For 16 films that contain potassium, the band gap and ionisation energy were computed at the HSE06@PBE level with GPAW 26.7.0. The results are collected in the table. All crystal structures had first been relaxed with PBE before the values were calculated.

| crystal | crystal structure | film | band gap (eV) | ionisation energy (eV) |
|---|---|---|---|---|
| K2PtF6(10-10) | P-3m1 | 20.4 Å | 4.60 | 7.4 |
| RbKCl2(110) | P4/mmm | 13.1 Å | 6.01 | 7.1 |
| Cs3RbK2Au6Se6(010) | – | 11 Å, K at the surface | 2.39 | 4.7 |
| KNa2I3(001) | – | 11 Å, Na at the surface | 4.24 | 6.8 |
| K2PtCl6(111) | Fm-3m | 5.8 Å | 3.55 | 7.9 |
| KI(001) | – | 11 Å, K at the surface | 4.81 | 6.4 |
| K3P(0001) | P6_3/mmc | 20.3 Å | 0.80 | 2.6 |
| K2PdCl6(111) | Fm-3m | 11.5 Å | 2.54 | 7.9 |
| KF(001) | – | 14 Å, K at the surface | 7.11 | 7.8 |
| KInTe2(101) | I4/mcm | 8.5 Å | 2.06 | 5.2 |
| K4Na2Te3(110) | – | 8 Å, K at the surface | 2.45 | 4.1 |
| KCaCO3F(11-20) | P-6m2 | 7.7 Å | 5.49 | 7.1 |
| RbKGeF6(11-20) | P3m1 | 11.7 Å | 7.60 | 9.7 |
| KSbS2(001) | C2/c | 14.8 Å | 2.12 | 5.2 |
| KNa2AuO2(001) | Pnnm | 7.9 Å | 2.55 | 4.1 |
| KCl(110) | CsCl type | 10.9 Å | 5.44 | 6.6 |

The band gap ranges from 0.80 eV for K3P(0001) to 7.60 eV for RbKGeF6(11-20). The band gap is mostly larger where the ionisation energy is higher. This tendency is not followed by K2PdCl6(111) and KCl(110). Although K2PdCl6(111) has the higher ionisation energy (7.9 eV against 6.6 eV), its band gap is smaller (2.54 eV against 5.44 eV). The tendency is likewise not followed by K2PtCl6(111) and RbKCl2(110). The higher ionisation energy is found for K2PtCl6(111) (7.9 eV, compared with 7.1 eV for RbKCl2(110)), while the band gap of K2PtCl6(111), 3.55 eV, is smaller than that of RbKCl2(110), 6.01 eV. The ionisation energy of K2PtCl6(111) (7.9 eV) is nearly the same as that of KF(001) (7.8 eV), but the band gap differs clearly: 3.55 eV against 7.11 eV.